Crystals of four elements, calculated volume per atom and density

The table below lists the volume per atom and density of 8 crystals of four elements, calculated with PET-OMat-S in UPET 0.3.1. No calculation was needed for the mean atomic mass, which followed from the formula.

```
crystal,structure,volume per atom (Å³),density (g/cm³),mean atomic mass (u)
ZrZnCu2Se4,Ama2,21.8,5.71,74.95
HfTi3C2N2,Pmm2,10.5,7.37,46.77
NaLiBi2Se4,P4mm,27.1,5.86,95.47
Co2Pd2RuSi5,P4mm,12.5,7.58,57.22
Li2IrReO6,R3,10.2,7.99,48.83
SiGeSn2O8,Cmm2,10.7,6.05,38.84
CsCrP2Se7,C2,32.0,3.77,72.70
La2LuScO6,Pm,16.7,5.92,59.37
```

The volume per atom was largest for CsCrP2Se7 (32.0 Å³) and smallest for Li2IrReO6 (10.2 Å³). In most cases, the crystals with the larger volume per atom showed the lower density.

NaLiBi2Se4 and ZrZnCu2Se4 went against this trend. NaLiBi2Se4 had the larger volume per atom of the two (27.1 Å³ against 21.8 Å³), yet its density was higher: 5.86 g/cm³ against 5.71 g/cm³. A mean volume per atom of 27.0 Å³ was found for the 3 crystals that contain selenium, compared with 12.1 Å³ for the remainder.